We calculated the band gaps of 9 crystals that contain tellurium with PBE in GPAW, and the table collects the results. A relaxation with PBEsol preceded these calculations and fixed the structures. The mean atomic mass needs no calculation beyond the formula itself. Band gaps calculated with PBE are usually smaller than measured ones.

```
crystal       structure  mean atomic mass (u)  band gap (eV)
Hg4TeSeS2          P3m1                   134           0.00
PdTe2         CdI2 type                   121           0.00
PdPtTe2Se2           Pm                   119           0.00
Ge3PbTe4             Cm                   117           0.55
Cd3TeSe2         Cmc2_1                   104           0.69
AlAgTe2           I-42d                    98           1.17
YAg2Te2F           Cmmm                    96           0.00
Zn2Cd2TeSeS2    P-42_1m                    78           0.90
Y3AgTeSeS3          P-6                    75           1.68
```

- Crystals with a higher mean atomic mass mostly have a smaller band gap.
- Ge3PbTe4 and YAg2Te2F go against this tendency: Ge3PbTe4 has the higher mean atomic mass (117 u against 96 u), yet its band gap, 0.55 eV, is larger than that of YAg2Te2F, 0.00 eV.
- The 3 crystals that contain silver have a mean band gap of 0.95 eV, the others one of 0.36 eV.